### Crystals of two elements: bulk modulus and volume per atom

These 15 crystals of two elements are listed with their bulk modulus and volume per atom, which we calculated with LDA in the unnamed code.

```
crystal              bulk modulus (GPa)  volume per atom (Å³)
CoSn (P6/mmm)                       158                  15.9
Na2S (antifluorite)                  34                  21.7
Ti3Al (P6_3/mmc)                    129                  15.6
TaC (rock salt)                     359                  10.7
Al2Cu (I4/mcm)                      115                  14.0
ScAs (rock salt)                     99                  19.2
HfO2 (fluorite)                     283                  10.4
NbN (rock salt)                     350                  10.3
NiSi2 (fluorite)                    167                  12.8
YSe (rock salt)                      93                  22.5
TiCo (CsCl type)                    210                  12.2
GaSb (Immm)                          66                  22.1
Be2C (antifluorite)                 217                   6.5
Ta2Se (P4/nmm)                       68                  18.0
Li2S (antifluorite)                  46                  14.4
```

As the volume per atom goes up, the bulk modulus mostly goes down. ScAs breaks this: its volume per atom is larger than that of Li2S, 19.2 Å³ against 14.4 Å³, yet its bulk modulus is higher, 99 GPa against 46 GPa.

TaC and Be2C likewise go against the tendency. Although TaC has a larger volume per atom than Be2C (10.7 Å³ and 6.5 Å³), the bulk modulus of TaC is higher (359 GPa and 217 GPa). The bulk modulus spans from Na2S, at 34 GPa, to TaC, at 359 GPa.

With LDA, volumes tend to be slightly too small, which makes the densities slightly too high.